The following table gives calculated values of outward shift of the neighbours and maximum gap near the Fermi level for 17 oxygen vacancies. The calculations were carried out in the unnamed plane-wave code at the PBEsol level.

| crystal | crystal structure | defect | mean outward shift of neighbours (Å) | max. gap near the Fermi level (eV) |
|---|---|---|---|---|
| AlPO4 | I-4 | O vacancy, −1% biaxial strain in the (001) plane, cell of 47 atoms | -0.29 | 5.3 |
| GaCuO2 | Pna2_1 | O vacancy (site 2 of 2), cell of 31 atoms | -0.23 | 0.4 |
| CoAgO2 | P6_3/mmc | O vacancy, cell of 31 atoms | -0.20 | 0.4 |
| NaCu7O4 | C2/m | O vacancy (3-fold site), cell of 23 atoms | -0.18 | 0.9 |
| Y2Hf2O7 | C2/m | O vacancy (2-fold site), cell of 32 atoms | -0.17 | 2.5 |
| PbSO3 | P2_1/m | O vacancy (site 1 of 2), cell of 39 atoms | -0.16 | 2.2 |
| Al2O3 | R3m | O vacancy (site 1 of 3), cell of 34 atoms | -0.12 | 3.3 |
| Zn3AlInO6 | R3m | O vacancy (site 6 of 6), cell of 32 atoms | -0.12 | 1.0 |
| LaFeBi2O6 | R3 | O vacancy (4-fold site), cell of 29 atoms | -0.04 | 0.4 |
| MgIn2O4 | spinel | O vacancy, cell of 27 atoms | 0.01 | 0.9 |
| YScSiO5 | C2 | O vacancy (site 2 of 10), cell of 31 atoms | 0.03 | 3.3 |
| TaAlPb2O6 | Pmm2 | O vacancy (site 4 of 5), cell of 39 atoms | 0.06 | 1.1 |
| Mg6NiO8 | Fm-3m | O vacancy (5-fold site), cell of 59 atoms | 0.07 | 0.7 |
| BaY2O4 | spinel | O vacancy, cell of 27 atoms | 0.09 | 2.4 |
| CaHf2PbO6 | Imm2 | O vacancy (site 1 of 3), cell of 39 atoms | 0.11 | 1.9 |
| Sc2AlGaO6 | Cm | O vacancy (next to 2 Al and 1 Sc), cell of 29 atoms | 0.14 | 1.9 |
| K2TaNbO6 | Pmm2 | O vacancy (site 5 of 5), cell of 29 atoms | 0.29 | 1.9 |

No evident connection between the outward shift of the neighbours and the maximum gap near the Fermi level can be read from the table.